# Results for crystals with the antifluorite structure: density of states near the Fermi level and Fermi velocity

Calculated density of states near the Fermi level and Fermi velocity are given for 6 crystals with the antifluorite structure. The calculations used PBEsol and were run in Elk. All calculations used geometries relaxed beforehand with r2SCAN. The mean atomic mass requires no calculation beyond the formula of each crystal.

```
crystal  mean atomic mass (u)  DOS within 0.2 eV of the Fermi level (states/eV per atom)  mean Fermi velocity (×10⁵ m/s)
In2Rh                  110.85                                                       0.52                             8.4
In2Ni                   96.11                                                       0.45                             9.6
In2Pd                  112.02                                                       0.38                            11.5
In2Ag                  112.50                                                       0.36                            12.4
In2Au                  142.20                                                       0.35                            11.3
In2Cu                   97.73                                                       0.34                            12.6
```

In general, the Fermi velocity is lower where the density of states near the Fermi level is higher. The relation is a tendency, not a rule. The tendency does not hold for In2Pd compared with In2Au. With a higher density of states near the Fermi level (0.38 states/eV per atom, against 0.35 states/eV per atom for In2Au), In2Pd has a higher Fermi velocity, 11.5 ×10⁵ m/s against 11.3 ×10⁵ m/s. In2Rh has the highest density of states near the Fermi level in this set (0.52 states/eV per atom). The lowest value is that of In2Cu (0.34 states/eV per atom).